This entry records volume per atom and density of 15 crystals that contain phosphorus. The values were calculated with LDA, using SIESTA 5.4.2. Mean atomic masses were taken from the formulas and were not a result of the calculations.

| crystal | structure | volume per atom (Å³) | density (g/cm³) | mean atomic mass (u) |
|---|---|---|---|---|
| WP | WC type | 14.09 | 12.7 | 107.4 |
| ZrZn4As2P2 | P4/mmm | 18.60 | 5.6 | 62.7 |
| MgCuPCl | R3m | 17.75 | 3.6 | 38.6 |
| SrCd2SbP | P3m1 | 25.14 | 6.1 | 93.0 |
| Al3Ga3Sb2As3P | Cm | 23.93 | 4.6 | 65.8 |
| NiSi3P4 | I-42m | 17.10 | 3.2 | 33.4 |
| GaIn2As2P | Immm | 20.53 | 6.5 | 80.0 |
| Ga4As3P | P-43m | 21.74 | 5.1 | 66.8 |
| In5As3P2 | R3m | 26.73 | 5.3 | 86.1 |
| GaP | rock salt | 16.35 | 5.1 | 50.3 |
| Ga6AsP3N2 | P1 | 16.76 | 5.1 | 51.2 |
| SnPbAsP | R3m | 30.98 | 5.8 | 108.0 |
| Li2P3 | C2/m | 18.13 | 2.0 | 21.4 |
| InB4PN4 | R3m | 8.43 | 4.8 | 24.5 |
| Mg2SnPF3 | P4/mmm | 17.08 | 3.5 | 36.5 |

In most pairs of crystals, the one with the higher density also had the higher mean atomic mass. GaP and Al3Ga3Sb2As3P did not fit the tendency. GaP had the higher density, 5.1 g/cm³ against 4.6 g/cm³, and still the lower mean atomic mass, 50.3 u against 65.8 u. Although the atoms of Al3Ga3Sb2As3P were heavier on average than those of GaP, Al3Ga3Sb2As3P was the less dense of the two, because its atoms took up more room (23.93 Å³ per atom against 16.35 Å³). Since density is the mean atomic mass divided by the volume per atom, this accounts for the difference. ZrZn4As2P2 and Ga4As3P were a further exception: ZrZn4As2P2 had the higher density (5.6 g/cm³ against 5.1 g/cm³), yet its mean atomic mass was lower than that of Ga4As3P (62.7 u against 66.8 u). Volume per atom explains why Ga4As3P was less dense than ZrZn4As2P2 even with heavier atoms. Each atom of Ga4As3P occupied 21.74 Å³, each atom of ZrZn4As2P2 only 18.60 Å³, and density is the mean atomic mass divided by the volume per atom. The highest density was found for WP, at 12.7 g/cm³. The lowest density was that of Li2P3, at 2.0 g/cm³.